Bulk modulus, formation energy and volume per atom of crystals of three elements

For 10 crystals of three elements we calculated the bulk modulus, formation energy and volume per atom with PBE+D3(BJ), using CP2K, and collected the results in the table below.

```
crystal,bulk modulus (GPa),formation energy (eV/atom),volume per atom (Å³)
Mg4ZnO5 (I4/m),157,-2.4617,9.70
Al3As2P (P3m1),77,-0.4746,21.93
Ge2N2O (Imm2),70,-0.4546,13.80
MgAuSn (half-Heusler),74,-0.3863,22.47
GaInTe2 (R3m),27,-0.2973,32.86
GeSn2Se6 (C2/m),34,-0.2555,24.51
Hg3SeS2 (I-4m2),54,-0.2097,27.34
In4As3P (P-43m),56,-0.1818,28.10
Au2ICl (Amm2),25,-0.1394,26.82
LiMgSn (half-Heusler),36,-0.1153,21.59
```

The bulk modulus ranges from 25 GPa for Au2ICl to 157 GPa for Mg4ZnO5. The bulk modulus and the formation energy mostly move in opposite directions: a higher bulk modulus usually comes with a lower formation energy. In4As3P and GaInTe2 go against this tendency. In4As3P has the higher bulk modulus of the two (56 GPa against 27 GPa), yet its formation energy (-0.1818 eV/atom) is higher than that of GaInTe2 (-0.2973 eV/atom). Of the crystals in the table, 3 contain magnesium. Their bulk modulus averages 89 GPa, while the other crystals average 49 GPa.